Density of states near the Fermi level and lattice parameter a of crystals of space group P4/mmm that contain cadmium

The table lists the density of states near the Fermi level and lattice parameter a of 10 crystals of space group P4/mmm that contain cadmium. All values were calculated with PBEsol in SIESTA 5.4.2.

<table>
<tr><th>crystal</th><th>DOS within 0.2 eV of the Fermi level (states/eV per atom)</th><th>a (Å)</th></tr>
<tr><td>ZnCdO2</td><td>0.118</td><td>3.20</td></tr>
<tr><td>CdPbH4</td><td>0.136</td><td>3.71</td></tr>
<tr><td>CdPbTeS</td><td>0.139</td><td>4.34</td></tr>
<tr><td>CdSnS2</td><td>0.181</td><td>3.96</td></tr>
<tr><td>CdSnSe2</td><td>0.186</td><td>4.11</td></tr>
<tr><td>MgCdTe2</td><td>0.248</td><td>4.23</td></tr>
<tr><td>Cd2TeSe</td><td>0.370</td><td>4.13</td></tr>
<tr><td>Sr5AlCd4</td><td>0.621</td><td>3.93</td></tr>
<tr><td>VCd2Ge</td><td>0.910</td><td>3.97</td></tr>
<tr><td>CdCoO2</td><td>1.192</td><td>3.15</td></tr>
</table>

Of all the crystals, CdCoO2 has the highest density of states near the Fermi level. It is 1.192 states/eV per atom. At the other end stands ZnCdO2, with 0.118 states/eV per atom. Sort the crystals by density of states near the Fermi level. The lattice parameter a then rises and falls without a clear trend.